### Calculated formation energy and extinction coefficient at 193 nm of crystals that contain silicon

For 9 crystals that contain silicon, formation energy and extinction coefficient at 193 nm were calculated with VASP at the SCAN level, and the results are collected below. Mean atomic masses were taken from the formulas, not from the calculations.

| crystal | structure | mean atomic mass (u) | formation energy (eV/atom) | extinction coefficient at 193 nm |
|---|---|---|---|---|
| MgCd7Si4 | P-43m | 76.96 | 0.175 | 2.0 |
| SiSnAs2 | I-42d | 74.16 | 0.131 | 2.2 |
| Mg3Cd5Si4 | P-43m | 62.28 | 0.051 | 2.1 |
| Mg7CdSi4 | P-43m | 32.91 | −0.148 | 2.2 |
| CdSiAs2 | I-42d | 72.58 | −0.168 | 2.4 |
| FeSi2 | P4/mmm | 37.34 | −0.308 | 3.2 |
| FeRuSi4 | P4/mmm | 44.88 | −0.341 | 2.9 |
| FeRuSi4 | Pmma | 44.88 | −0.362 | 2.8 |
| RuSi2 | P4/mmm | 52.41 | −0.461 | 2.5 |

Where the extinction coefficient at 193 nm is higher, the formation energy is usually lower. The trend does not hold for FeSi2 and RuSi2. Although FeSi2 has the higher extinction coefficient at 193 nm (3.2 against 2.5), its formation energy is higher: −0.308 eV/atom against −0.461 eV/atom. Averaged over the 3 crystals that contain iron, the extinction coefficient at 193 nm is 3.0, compared with 2.2 for all others. Ranked by extinction coefficient at 193 nm, FeSi2 stands at the top with 3.2 and MgCd7Si4 at the bottom with 2.0.